Table of volume per atom, minimum direct gap and formation energy for crystals of two elements

WC calculations in GPAW give the volume per atom, minimum direct gap and formation energy of the 11 crystals of two elements listed here. The mean atomic mass follows directly from each formula.

```
crystal	structure	mean atomic mass (u)	volume per atom (Å³)	minimum direct gap (eV)	formation energy (eV/atom)
Ag3P	ReO3 type	88.6	26.435	1.134	0.30
Hf3N4	Fd-3m	84.5	13.113	0.971	-1.69
HfO2	rutile	70.2	12.542	3.832	-3.51
SnS2	Fd-3m	60.9	23.110	1.159	-0.44
Cu3P	ReO3 type	55.4	20.401	0.452	0.34
GaP	zinc blende	50.3	20.598	1.633	-0.39
CaCl2	rutile	37.0	27.886	5.268	-2.46
Na3P	ReO3 type	25.0	41.113	0.489	-0.21
SiC	zinc blende	20.0	10.400	4.471	-0.26
SiO2	P6_222	20.0	14.015	5.773	-2.76
SiO2	rutile	20.0	7.953	5.177	-2.71
```

Minimum direct gap and formation energy tend to move in opposite directions, a larger minimum direct gap mostly paired with a lower formation energy. Against this tendency, CaCl2 has a larger minimum direct gap than HfO2 (5.268 eV against 3.832 eV) and yet a higher formation energy (−2.46 eV/atom against −3.51 eV/atom). At 5.773 eV, the minimum direct gap of SiO2 (P6_222) is the largest in the table. At 0.452 eV, that of Cu3P is the smallest. The 3 crystals that contain silicon have a mean minimum direct gap of 5.140 eV, the others one of 1.867 eV.